**Computed electron affinity, surface energy and minimum direct gap across films with (101) faces**

So far, 9 films with (101) faces have been calculated with HSE06 in VASP 6.6.1, and their electron affinity, surface energy and minimum direct gap are listed in the table.

```json
[
  {"crystal": "BeO(101)", "crystal structure": "P4_2/mnm", "film": "9.3 Å", "electron affinity (eV)": 1.21, "surface energy (J/m²)": 1.7, "minimum direct gap (eV)": 7.169},
  {"crystal": "SiO2(101)", "crystal structure": "rutile", "film": "9.0 Å", "electron affinity (eV)": 2.06, "surface energy (J/m²)": 2.1, "minimum direct gap (eV)": 6.127},
  {"crystal": "CaWO4(101)", "crystal structure": "I4_1/a", "film": "14.2 Å", "electron affinity (eV)": 1.38, "surface energy (J/m²)": 0.6, "minimum direct gap (eV)": 5.913},
  {"crystal": "ZrGeO4(101)", "crystal structure": "I4_1/a", "film": "4.4 Å", "electron affinity (eV)": 3.08, "surface energy (J/m²)": 1.1, "minimum direct gap (eV)": 5.154},
  {"crystal": "GeO2(101)", "crystal structure": "P4_12_12", "film": "12.3 Å", "electron affinity (eV)": 4.56, "surface energy (J/m²)": 0.9, "minimum direct gap (eV)": 5.125},
  {"crystal": "TiO2(101)", "crystal structure": "I4_1/amd", "film": "14.0 Å", "electron affinity (eV)": 4.52, "surface energy (J/m²)": 0.6, "minimum direct gap (eV)": 4.463},
  {"crystal": "SrAlGaS4(101)", "crystal structure": "P4/nbm", "film": "9.2 Å", "electron affinity (eV)": 3.10, "surface energy (J/m²)": 0.7, "minimum direct gap (eV)": 3.609},
  {"crystal": "SnO2(101)", "crystal structure": "rutile", "film": "8.0 Å", "electron affinity (eV)": 6.01, "surface energy (J/m²)": 1.7, "minimum direct gap (eV)": 2.246},
  {"crystal": "SrB2C2(101)", "crystal structure": "I4/mcm", "film": "8.9 Å", "electron affinity (eV)": 2.87, "surface energy (J/m²)": 1.3, "minimum direct gap (eV)": 1.092}
]
```

Crystals with a larger minimum direct gap mostly have a smaller electron affinity, though not in every case. Against this trend, GeO2(101) has a larger minimum direct gap than SrB2C2(101) (5.125 eV and 1.092 eV), but its electron affinity of 4.56 eV is larger than the 2.87 eV of SrB2C2(101). The largest minimum direct gap in the table belongs to BeO(101), at 7.169 eV, and the smallest to SrB2C2(101), at 1.092 eV.